# Results for crystals of space group P2_1/c: mean nearest-neighbour distance, shear modulus and Debye temperature

For 10 crystals of space group P2_1/c, we calculated the mean nearest-neighbour distance, shear modulus and Debye temperature with MACE-MPA-0, using MACE 0.3.16. The results are collected in the table below.

```
crystal    mean nearest-neighbour distance (Å)  shear modulus (GPa)  elastic Debye temperature (K)
HfO2                                    2.0804                   92                            446
TaIrO4                                  2.0360                   91                            431
TaRuO4                                  2.0323                   91                            482
TaFeO4                                  1.9944                   93                            527
TaVO4                                   1.9938                   93                            532
HfVO4                                   1.9667                   95                            543
HfGeO4                                  1.9419                   98                            525
Cd2SiGeO6                               1.9285                  104                            594
BaZrAl2O6                               1.8897                   62                            512
CaMgO4                                  1.7413                   41                            540
```

Crystals with a larger mean nearest-neighbour distance tend to have a lower Debye temperature, though not necessarily without exceptions. One departure concerns TaVO4 and BaZrAl2O6. With 1.9938 Å, TaVO4 has a larger mean nearest-neighbour distance than BaZrAl2O6 with 1.8897 Å, but its Debye temperature is higher: 532 K compared with 512 K.